Table of volumes per atom for crystals that contain titanium

The following table contains the volumes per atom of 19 crystals that contain titanium. None of the values are measured. They were obtained from calculations with rev-vdW-DF2 in VASP 6.6.1. The mean atomic mass is not a result of the calculations. It follows directly from the chemical formula.

```
crystal     structure  mean atomic mass (u)  volume per atom (Å³)
TiAlPt2        P4/mmm                   116                14.845
Zr2TiTe6         C2/m                   111                28.758
TiMoTe4          P2/m                   109                25.514
TiNbW2Se8        Pmm2                    95                21.223
TiWMo2Se8        Pmm2                    88                20.731
TiTeSe           P3m1                    85                24.151
HfTiSe3S         C2/m                    83                22.574
HfTiSe3S         P3m1                    83                22.512
TiNb2MoSe8       Pmm2                    80                21.514
TiMo3Te3S5       P3m1                    73                20.428
Ti4Te3SeC2       Amm2                    68                21.755
TiPtS4           P2/m                    62                18.916
TiMoSe2S2       P-6m2                    61                19.598
TiReS4          P-3m1                    60                18.369
ZrTiC             R3m                    50                14.937
TiBrO            Pmmn                    48                17.948
TiCuGe2O5        P3m1                    37                13.855
TiAs2O6F2       P-3m1                    30                14.153
TiSiC2         P6_3mc                    25                11.735
```

The volume per atom and the mean atomic mass tend to rise together: most crystals with a larger volume per atom also have a higher mean atomic mass. Not every pair follows this rule. With 21.755 Å³ against 14.845 Å³, Ti4Te3SeC2 has a larger volume per atom than TiAlPt2, but its mean atomic mass is lower: 68 u compared with 116 u.

If the table is divided into the 5 crystals that contain tellurium and the others, the mean volume per atom of the two groups is 24.121 Å³ and 18.065 Å³ respectively. The volume per atom ranges from 11.735 Å³ for TiSiC2 to 28.758 Å³ for Zr2TiTe6.